# Calculated density of states near the Fermi level and volume per atom of crystals that contain lead

For 7 crystals that contain lead, the density of states near the Fermi level and volume per atom were calculated with PBEsol using GPAW, and the results are given below.

| crystal | structure | DOS within 0.2 eV of the Fermi level (states/eV per atom) | volume per atom (Å³) |
|---|---|---|---|
| Ge2Sn3Pb | Imm2 | 0.12 | 31.38 |
| CaCdPb | P-62m | 0.21 | 26.79 |
| Li4InAgPb2 | R-3m | 0.33 | 18.76 |
| CuPbBi2 | P4/mmm | 0.48 | 25.42 |
| CuPbSe2 | P4/mmm | 0.56 | 22.36 |
| Re2Pb | I4/mmm | 0.69 | 17.96 |
| NbMnPb | P-62m | 0.80 | 18.31 |

The largest volume per atom in the table belongs to Ge2Sn3Pb (31.38 Å³), the smallest to Re2Pb (17.96 Å³). The volume per atom generally runs against the density of states near the Fermi level: a higher density of states near the Fermi level mostly comes with a smaller volume per atom. The tendency does not hold for CuPbBi2 and Li4InAgPb2. With 0.48 states/eV per atom against 0.33 states/eV per atom, CuPbBi2 leads in density of states near the Fermi level, while its volume per atom of 25.42 Å³ is larger than the 18.76 Å³ of Li4InAgPb2.